## Densities of states near the Fermi level across crystals that contain oxygen

Here are 16 crystals that contain oxygen with their densities of states near the Fermi level. These values come from AM05 calculations run in SIESTA 5.4.2. The crystal structures were relaxed beforehand with r2SCAN, not with the method used for these values. Keep in mind that the mean atomic mass comes from the formula, not from the calculations.

```
crystal	structure	DOS within 0.2 eV of the Fermi level (states/eV per atom)	mean atomic mass (u)
Sr2VInO6	P4/mmm	0.08	43.70
Zn2SnO3	I4/mmm	0.12	49.58
LaAl2FeO6	P4/mmm	0.12	34.47
LuVPb2O6	P4/mmm	0.16	73.63
SrCuO2	P4/mmm	0.19	45.79
Ba2HfNbO6	P4/mmm	0.22	64.21
TiWO4	I-4m2	0.32	49.28
Sr2VO4	I4/mmm	0.32	41.45
LaNiO3	cubic perovskite	0.48	49.12
SrNbAl2O6	I-42m	0.50	33.05
VO2	P4_2/mnm	0.53	27.65
SrRuO3	I4/mcm	0.59	47.34
TiBiO3	R3m	0.63	60.97
CuPdO2	R-3m	0.78	50.49
SrLiO2	P4/mmm	0.85	31.64
LaCoO3	cubic perovskite	0.91	49.17
```

The highest density of states near the Fermi level in the table belongs to LaCoO3 (0.91 states/eV per atom). The lowest belongs to Sr2VInO6 (0.08 states/eV per atom). For these crystals, knowing the density of states near the Fermi level doesn't tell you much about the mean atomic mass.